Calculations with PBEsol in GPAW gave the density and volume per atom of 13 crystals that contain potassium, which the table reports. The column of mean atomic mass is derived from the formula alone.

```
crystal           structure  density (g/cm³)  mean atomic mass (u)  volume per atom (Å³)
K2TaNbO6             P4/mmm             5.88                 44.80                  12.7
KFe2As2              I4/mmm             5.28                 60.13                  18.9
KCu3S2                 C2/m             4.70                 48.98                  17.3
KSbO3                   R-3             4.53                 41.77                  15.3
CsKSn2I6             P4/mmm             4.19                117.08                  46.4
K2MgNiF6             P4/mmm             3.58                 27.52                  12.8
K2AuSbCl6             Fm-3m             3.52                 60.96                  28.8
KNbS3      cubic perovskite             3.40                 45.64                  22.3
RbKAl2F8               Cmmm             3.38                 27.54                  13.5
K3MoBr6               Fm-3m             3.30                 69.27                  34.8
KI                rock salt             3.23                 83.00                  42.7
KNaTe                  Pnma             3.18                 63.23                  33.0
RbKBa6                P-6m2             3.13                118.57                  62.9
```

The mean atomic mass and the volume per atom tend to rise together: where the mean atomic mass is higher, the volume per atom is mostly larger as well. The tendency does not hold for K2TaNbO6 compared with RbKAl2F8. Although the mean atomic mass of K2TaNbO6 is higher, at 44.80 u against 27.54 u, its volume per atom of 12.7 Å³ is smaller than the 13.5 Å³ of RbKAl2F8. The volume per atom is largest for RbKBa6, at 62.9 Å³, and smallest for K2TaNbO6, at 12.7 Å³.